The table holds the formation energy and Young's modulus of 16 crystals that contain tungsten. All values are my own calculations with SevenNet-l3i5, run in SevenNet.

```
crystal     structure  formation energy (eV/atom)  Young's modulus (GPa)
GaW4Se8         F-43m                       -0.44                     81
TiAl6W         P4/mmm                       -0.32                     98
Zr2Cr2ReW        C2/m                       -0.19                    100
Zr2Ta2ReW        C2/m                       -0.20                    132
Nb5Ga2W         P-4m2                       -0.18                    174
Co3Ru3WMo          Pm                       -0.07                    180
CrW3MoN5         P3m1                       -0.28                    208
WMo2Si2Ge4       C2/m                       -0.19                    210
CrWSi4           C2/m                       -0.34                    219
Nb2Co7WMo3        R3m                       -0.13                    233
NbWSi2Ge2        C2/m                       -0.23                    241
RuW7            Im-3m                        0.03                    250
HfWMo2N4         C2/m                       -0.63                    267
HfWN2           P-3m1                       -0.76                    267
Cr3WMo2N6          Cm                       -0.45                    326
W3P2N           P-62c                       -0.19                    371
```

The formation energy and the Young's modulus appear unrelated here. The highest Young's modulus here belongs to W3P2N, at 371 GPa. At the other end is GaW4Se8, with 81 GPa.